Calculated density of states near the Fermi level and work function of films with (101) faces

Below are 7 films with (101) faces with their density of states near the Fermi level and work function. All values were calculated with AM05 using SIESTA. All geometries were relaxed with PBE first, and the values here were calculated on those.

| crystal | crystal structure | film | DOS within 0.2 eV of the Fermi level (states/eV per atom) | work function (eV) |
|---|---|---|---|---|
| NbNiSi(101) | P4_2/mmc | 9.9 Å | 0.9 | 3.065 |
| BaMn2As2(101) | I4/mmm | 11.2 Å | 0.7 | 3.480 |
| WSi2(101) | I4/mmm | 12.0 Å | 0.4 | 4.920 |
| Cu3SeO2(101) | – | 8 Å, Se at the surface | 0.5 | 4.966 |
| NiRu(101) | P4/mmm | 4.2 Å | 1.5 | 5.016 |
| Cu3SO2(101) | – | 8 Å, S at the surface | 0.5 | 5.316 |
| CuO(101) | – | 8 Å, O at the surface | 0.7 | 5.362 |

Sorting by density of states near the Fermi level doesn't bring the work function into any clear order here. The 3 crystals that contain oxygen have a mean work function of 5.215 eV, the others one of 4.120 eV. At 5.362 eV, the work function of CuO(101) is the largest work function here. The smallest work function is that of NbNiSi(101), at 3.065 eV.